For 8 films that contain rhodium, the work function and surface energy given in the table were obtained from PBEsol calculations performed with GPAW 26.7.0.

<table>
<tr><th>crystal</th><th>crystal structure</th><th>film</th><th>work function (eV)</th><th>surface energy (J/m²)</th></tr>
<tr><td>CuRhO2(10-10)</td><td>R-3m</td><td>5.3 Å</td><td>5.023</td><td>1.63</td></tr>
<tr><td>Al3Rh(11-20)</td><td>P-6m2</td><td>5.8 Å</td><td>4.148</td><td>1.53</td></tr>
<tr><td>AlCo2Rh(110)</td><td>Pmmm</td><td>4.2 Å</td><td>4.906</td><td>1.83</td></tr>
<tr><td>Al9Rh2(001)</td><td>P2_1/c</td><td>4.3 Å</td><td>4.452</td><td>1.70</td></tr>
<tr><td>MnRh(110)</td><td>CsCl type</td><td>4.2 Å</td><td>4.729</td><td>2.23</td></tr>
<tr><td>Al4CoRh2Ru(110)</td><td>P4mm</td><td>10.4 Å</td><td>4.873</td><td>2.31</td></tr>
<tr><td>LiAl2Rh(110)</td><td>Heusler</td><td>12.7 Å</td><td>4.319</td><td>1.50</td></tr>
<tr><td>RhPbBi(010)</td><td>Ima2</td><td>13.4 Å</td><td>3.964</td><td>0.56</td></tr>
</table>

The surface energy and the work function tend to increase together, so that crystals whose surface energy is higher mostly show a larger work function. Not all pairs follow the trend. For MnRh(110), the surface energy is higher than for CuRhO2(10-10) (2.23 J/m² against 1.63 J/m²), while the work function of MnRh(110) (4.729 eV) is smaller than that of CuRhO2(10-10) (5.023 eV). Among the crystals in the table, Al4CoRh2Ru(110) has the highest surface energy (2.31 J/m²), whereas RhPbBi(010) has the lowest (0.56 J/m²).